Volume per atom and density of crystals with the antifluorite structure

The volume per atom and density shown here for 14 crystals with the antifluorite structure were not measured but calculated, with HSE06 as implemented in the unnamed plane-wave code. Values of the mean atomic mass were taken from the chemical formula and did not come from the calculations.

```
crystal,volume per atom (Å³),density (g/cm³),mean atomic mass (u)
Cd2Pt,21.94,10.592,139.97
In2Au,23.83,9.910,142.20
In2Pd,21.87,8.505,112.02
In2Ag,24.61,7.591,112.50
Co2B,9.60,7.420,42.89
Cu2O,11.20,7.073,47.70
Sn2C,20.77,6.648,83.14
Zn2Ge,18.20,6.184,67.80
Zn2Si,17.19,5.116,52.95
Al2Ni,14.95,4.172,37.55
Rb2O,25.90,3.995,62.31
Mg2C,13.23,2.537,20.21
K2O,21.80,2.391,31.40
Be2Si,12.23,2.087,15.37
```

Among these crystals, Co2B had the smallest volume per atom (9.60 Å³) and Rb2O the largest (25.90 Å³). The mean atomic mass and the volume per atom tended to rise together: where the mean atomic mass was higher, the volume per atom was usually larger as well.

A comparison of Cd2Pt and Rb2O gave a contrary result: Cd2Pt had a higher mean atomic mass (139.97 u, against 62.31 u for Rb2O), but its volume per atom was smaller (21.94 Å³, against 25.90 Å³). Averaged over the 3 crystals that contain indium, the volume per atom was 23.44 Å³, compared with 17.00 Å³ for the remaining crystals.